For 7 crystals that contain aluminium, the table gives the volume per atom, formation energy and elastic constant C12 as calculated with PBE in CP2K 2026.2.

| crystal | structure | volume per atom (Å³) | formation energy (eV/atom) | C12 (GPa) |
|---|---|---|---|---|
| Al4P2S3 | P-6m2 | 19.085 | -0.51 | 77.4 |
| Al4AsPS3 | P-6m2 | 19.733 | -0.48 | 70.4 |
| HfAl3 | Cu3Au type | 17.055 | -0.41 | 67.3 |
| Al2InAs3 | P3m1 | 25.641 | -0.40 | 36.4 |
| TiAl3 | Cu3Au type | 15.747 | -0.39 | 66.1 |
| Al2SbP | P-4m2 | 25.300 | -0.36 | 23.5 |
| Al2AsP | R-3m | 17.517 | -0.30 | 57.2 |

The elastic constant C12 and the formation energy mostly move in opposite directions: crystals with a higher elastic constant C12 usually show a lower formation energy. TiAl3 and Al2InAs3 depart from this pattern. The elastic constant C12 is higher for TiAl3 (66.1 GPa) than for Al2InAs3 (36.4 GPa), yet the formation energy of TiAl3, at -0.39 eV/atom, is higher than the -0.40 eV/atom found for Al2InAs3. With 77.4 GPa, Al4P2S3 has the highest elastic constant C12 of all, while the elastic constant C12 of Al2SbP, 23.5 GPa, is the lowest in the table.